Crystals that contain molybdenum and their mean nearest-neighbour distance, density of states near the Fermi level and density

Below you'll find mean nearest-neighbour distance, density of states near the Fermi level and density for 11 crystals that contain molybdenum. These are calculated values. I used VASP with r2SCAN. The mean atomic mass column comes straight from the formula, not from the calculations.

| crystal | mean nearest-neighbour distance (Å) | mean atomic mass (u) | DOS within 0.2 eV of the Fermi level (states/eV per atom) | density (g/cm³) |
|---|---|---|---|---|
| Pd3W2MoSi3 (I4mm) | 2.629 | 96.35 | 0.82 | 11.074 |
| Ti3W2MoSi3 (I4mm) | 2.649 | 76.83 | 0.77 | 8.527 |
| WMo (R3) | 2.597 | 139.90 | 0.42 | 14.450 |
| TaMo (R-3m) | 2.758 | 138.45 | 0.76 | 13.752 |
| HfMoN2 (C2/m) | 2.189 | 75.61 | 0.20 | 11.736 |
| CrMo2N3 (P-6m2) | 2.115 | 47.65 | 0.65 | 8.364 |
| Mo2N (I4_1/amd) | 2.090 | 68.64 | 0.66 | 9.509 |
| TaCrMo2N4 (P-6m2) | 2.134 | 60.11 | 0.48 | 10.226 |
| V2Ru3MoSi3 (Amm2) | 2.439 | 65.03 | 0.91 | 7.909 |
| NbPt6Mo (P-6m2) | 2.731 | 169.92 | 0.54 | 18.226 |
| CuIrWMo (Pmm2) | 2.691 | 133.89 | 0.64 | 15.491 |

- Of all these crystals, NbPt6Mo has the highest density and V2Ru3MoSi3 the lowest. The values are 18.226 g/cm³ and 7.909 g/cm³.
- If you sort by mean atomic mass, the density mostly rises along with it. A higher mean atomic mass tends to mean a higher density.
- The trend breaks for Ti3W2MoSi3 and TaCrMo2N4. Their mean atomic masses are 76.83 u and 60.11 u, their densities 8.527 g/cm³ and 10.226 g/cm³. So Ti3W2MoSi3 has the higher mean atomic mass but a lower density.
- The atoms of Ti3W2MoSi3 are heavier, but Ti3W2MoSi3 is still less dense than TaCrMo2N4. Each atom takes more room, 14.962 Å³ against 9.761 Å³. That explains it.
- The 3 crystals that contain silicon have a mean density of 9.170 g/cm³. The others average 12.719 g/cm³.